On the effective hole mass, band gap and effective electron mass of crystals that contain boron

Collected below are the effective hole mass, band gap and effective electron mass of 11 crystals that contain boron, obtained from TASK calculations carried out with VASP. Geometries were taken from an earlier relaxation with r2SCAN. Only the mean atomic mass is independent of the calculations. It is obtained from the formula of each crystal.

\begin{tabular}{lrrrr}
\hline
crystal & hole mass (mₑ) & mean atomic mass (u) & band gap (eV) & electron mass (mₑ) \\
\hline
SrGaBO4 (Pnma) & 1.969 & 33 & 5.87 & 0.47 \\
Cu2B2SeS3 (C2) & 0.533 & 40 & 2.17 & 0.42 \\
Al3BAsP3 (Pmm2) & 0.347 & 32 & 1.47 & 0.39 \\
B4PN3 (Pm) & 0.272 & 15 & 1.46 & 0.41 \\
Si2BP (I-42d) & 0.269 & 24 & 0.74 & 0.28 \\
GaB2P3 (P3m1) & 0.264 & 31 & 0.55 & 0.32 \\
BSi2As (I-42d) & 0.244 & 35 & 0.45 & 0.28 \\
Ga2BP3 (I-4m2) & 0.239 & 41 & 1.18 & 0.33 \\
B4AsP3 (R3m) & 0.228 & 26 & 1.34 & 0.29 \\
GaBAsP (Pmm2) & 0.211 & 47 & 0.73 & 0.25 \\
GaB2SbAs2 (P3m1) & 0.166 & 60 & 0.72 & 0.15 \\
\hline
\end{tabular}

Within this set, SrGaBO4 shows the largest band gap and BSi2As the smallest. A larger band gap generally goes along with a larger effective electron mass in this table. Counter to this trend, the band gap of Si2BP (0.74 eV) is larger than that of GaB2P3 (0.55 eV), and yet the effective electron mass of Si2BP (0.28 mₑ) is smaller than that of GaB2P3 (0.32 mₑ).